### Computed density and volume per atom of crystals of space group Pm-3 that contain germanium

We calculated density and volume per atom for 8 crystals of space group Pm-3 that contain germanium. The method was MACE-MPA-0, and the program was MACE 0.3.16. The formula of each crystal fixes its mean atomic mass. The calculations play no part in it.

```
crystal  density (g/cm³)  volume per atom (Å³)  mean atomic mass (u)
V6FeGe               7.1                12.724                    54
Cr6CdGe              8.0                12.884                    62
V6RuGe               7.5                13.230                    60
V6OsGe               8.8                13.364                    71
V6GaGe               7.0                13.371                    56
Ta6SiGe             15.0                16.426                   148
Ta6GaGe             15.3                16.663                   154
Nb6GaGe              8.4                17.207                    87
```

The mean atomic mass and the volume per atom tend to rise together. The tendency does not hold for Cr6CdGe and V6GaGe. Cr6CdGe has a higher mean atomic mass (62 u vs. 56 u). Its volume per atom is nonetheless smaller (12.884 Å³ vs. 13.371 Å³). For the 4 crystals that contain vanadium, the mean volume per atom is 13.172 Å³. For the rest it is 15.795 Å³.